PET-OMat-S calculations performed in UPET provide the density and minimum optical phonon frequency of the 20 crystals of space group Fm-3m collected here. The mean atomic mass is not a result of the calculations but follows directly from the chemical formula.

```
crystal     mean atomic mass (u)  density (g/cm³)  min. optical phonon at Γ (cm⁻¹)
ZrTaF6                      48.3            4.322                               78
RbKCd2F6                    46.3            4.263                              -82
Ba2LaFeO6                   56.5            6.118                               58
Na2CuPbBr6                  79.6            4.023                              -78
Gd2TiCoO6                   51.7            7.485                             -276
ZnWPb2O6                    76.0            9.450                             -145
Zr3Sn                       98.1            7.332                              122
Cs2MnTlF6                   63.9            5.205                             -457
Ni3Sb                       74.5            9.557                              160
MnFePt6                    160.2           17.702                               60
Ba2ScNbO6                   50.9            5.836                               97
InAu6Sn                    176.9           15.172                               24
Y2MnFeO6                    38.5            5.780                             -313
SrRu2PbO6                   59.3            7.804                             -193
AgW3                       164.8           16.654                               93
AlFe6SbN2                   51.2            7.823                               48
La2TiVO6                    47.3            6.282                             -219
In2Ni6C                     66.0            9.043                               89
BaSrMn2O6                   43.1            5.801                               32
Cu7Au                       80.2           10.515                               80
```

Mean atomic mass and density are positively correlated in this set: crystals whose mean atomic mass is higher mostly have a higher density. Compared with AlFe6SbN2, Na2CuPbBr6 combines a higher mean atomic mass (79.6 u versus 51.2 u) with a lower density (4.023 g/cm³ versus 7.823 g/cm³), contrary to the tendency stated above. That Na2CuPbBr6 is less dense than AlFe6SbN2 while having heavier atoms is explained by the greater room its atoms occupy, with a volume per atom of 32.9 Å³ against 10.9 Å³. Density is mean atomic mass divided by volume per atom, so this is the whole explanation. For Na2CuPbBr6 and Cu7Au, the mean atomic mass is almost the same (79.6 u versus 80.2 u), whereas the density differs clearly (4.023 g/cm³ versus 10.515 g/cm³). By the convention used in the table, an imaginary phonon frequency appears as a negative number. A structure with such a frequency is not stable in the form considered.